A table of mean nearest-neighbour distance, density and formation energy for crystals of space group C222

This table gives calculated values of mean nearest-neighbour distance, density and formation energy for 9 crystals of space group C222. The calculations were done with PBE in VASP 6.6.1.

| crystal | mean nearest-neighbour distance (Å) | density (g/cm³) | formation energy (eV/atom) |
|---|---|---|---|
| Al6Sb4AsP | 2.5689 | 3.82 | -0.25 |
| HfSi2O6 | 1.6638 | 3.54 | -2.98 |
| Hg6Te4SeS | 2.7651 | 7.41 | -0.15 |
| AlGa5P6 | 2.3816 | 3.73 | -0.46 |
| AlGa5Sb6 | 2.6921 | 5.09 | -0.16 |
| AlGa5As6 | 2.4854 | 4.82 | -0.37 |
| Zr2NbGe6 | 2.7363 | 7.43 | -0.47 |
| Ti2Si3Ge | 2.5670 | 4.77 | -0.51 |
| GaIn2Sb3 | 2.7679 | 5.37 | -0.13 |

The highest formation energy in this table is that of GaIn2Sb3, -0.13 eV/atom, while the lowest is that of HfSi2O6, -2.98 eV/atom. In most cases, a crystal whose mean nearest-neighbour distance is larger also has a higher formation energy.

Compare Zr2NbGe6 with Al6Sb4AsP. Although Zr2NbGe6 has the larger mean nearest-neighbour distance of the two (2.7363 Å and 2.5689 Å), its formation energy of -0.47 eV/atom is lower than the -0.25 eV/atom of Al6Sb4AsP. The series AlGa5P6 -0.46 eV/atom, AlGa5As6 -0.37 eV/atom, AlGa5Sb6 -0.16 eV/atom changes just one element, going down a group of the periodic table. At each step, the formation energy increases.